I ran PBEsol calculations in GPAW 26.7.0 on 8 crystals of the Cu3Au type that contain nickel to get their longitudinal speed of sound, Young's modulus and maximum zone-centre phonon frequency without LO shift. The table gives the results.

```
crystal  longitudinal speed of sound (km/s)  Young's modulus (GPa)  max. phonon at Γ, no LO shift (cm⁻¹)
YNi3                                  5.172                    155                                241.66
Ni3Ge                                 6.127                    258                                300.10
Ni3Pt                                 5.336                    270                                265.41
MnNi3                                 6.272                    275                                303.45
FeNi3                                 6.410                    281                                289.87
Mg3Ni                                 5.700                     81                                340.31
Ni3Si                                 6.999                    305                                338.61
Ni3Au                                 5.079                    220                                264.42
```

As a rule, a higher longitudinal speed of sound goes with a higher maximum zone-centre phonon frequency without LO shift in this table. An exception I find is FeNi3, whose longitudinal speed of sound (6.410 km/s) is higher than that of Mg3Ni (5.700 km/s) while its maximum zone-centre phonon frequency without LO shift (289.87 cm⁻¹) is lower than that of Mg3Ni (340.31 cm⁻¹). The highest maximum zone-centre phonon frequency without LO shift here belongs to Mg3Ni, at 340.31 cm⁻¹. At the other end is YNi3, with 241.66 cm⁻¹.